The table gives calculated density and formation energy for 15 crystals that contain gallium. The calculations were done in VASP at the PBEsol level.

| crystal | density (g/cm³) | formation energy (eV/atom) |
|---|---|---|
| Al5GaAs4P2 (Cm) | 3.56 | −0.451 |
| Sc2Al3Ga (R-3m) | 3.81 | −0.526 |
| Al2Ga (C2/c) | 4.15 | 0.014 |
| GaAlAs2 (P-4m2) | 4.49 | −0.370 |
| Rb3GaO3 (C2/m) | 4.49 | −1.621 |
| Ga2SiGeO7 (Cm) | 4.90 | −2.108 |
| Ga3FeO6 (R3) | 6.09 | −1.746 |
| ScGaSb2 (R-3m) | 6.21 | −0.318 |
| Ga5InN6 (Cm) | 6.32 | −0.494 |
| AlGaIn4N6 (P3) | 6.40 | −0.333 |
| Zr2GaAuO6 (Pmm2) | 6.66 | −2.211 |
| Sr2TaGaO6 (P4/mbm) | 7.08 | −2.863 |
| Ga3Ni2 (P-3m1) | 8.04 | −0.458 |
| Zr2GaBiTe2 (P-4m2) | 8.59 | −0.723 |
| GaW3C (Pm-3m) | 15.05 | 0.283 |

Of all the crystals in the table, GaW3C has the highest formation energy (0.283 eV/atom) and Sr2TaGaO6 the lowest (−2.863 eV/atom). The formation energy and the density do not seem to be connected in any clear way here. We split the table into the 5 crystals that contain oxygen and the others. The mean formation energy is −2.110 eV/atom for the first group and −0.338 eV/atom for the second.